For 8 crystals of 5 elements, the table shows the maximum atomic spin moment, density, mean nearest-neighbour distance and formation energy. These were obtained from PBEsol calculations in Quantum ESPRESSO 7.5.

| crystal | structure | max. spin moment of an atom (μB) | density (g/cm³) | mean nearest-neighbour distance (Å) | formation energy (eV/atom) |
|---|---|---|---|---|---|
| LiMgMn3ZnO8 | R3m | 2.20 | 4.73 | 1.9149 | -1.970 |
| KMgNiIO6 | P312 | 1.53 | 3.81 | 2.0410 | -1.270 |
| HfIn2Cu2SnO8 | Imm2 | 0.14 | 7.30 | 2.0437 | -1.581 |
| Ca6Ti2CoNiO12 | R32 | 2.46 | 4.19 | 2.0592 | -2.671 |
| Ca6Ti2ZnCoO12 | R32 | 2.44 | 4.20 | 2.0642 | -2.748 |
| BaSrNiMoO6 | F-43m | 1.58 | 6.40 | 2.1056 | -2.286 |
| KLaTaFeO6 | F-43m | 3.69 | 6.87 | 2.1358 | -2.525 |
| Ba2Ni2S2OF2 | I4/mmm | 0.16 | 5.80 | 2.3638 | -1.938 |

At the top of the range in maximum atomic spin moment stands KLaTaFeO6, with 3.69 μB. At the bottom stands HfIn2Cu2SnO8, with 0.14 μB. In most cases, a larger maximum atomic spin moment goes with a lower formation energy. KLaTaFeO6 and Ca6Ti2ZnCoO12 go against this tendency. The maximum atomic spin moment of KLaTaFeO6 is larger, 3.69 μB against 2.44 μB. Yet its formation energy is higher, -2.525 eV/atom against -2.748 eV/atom.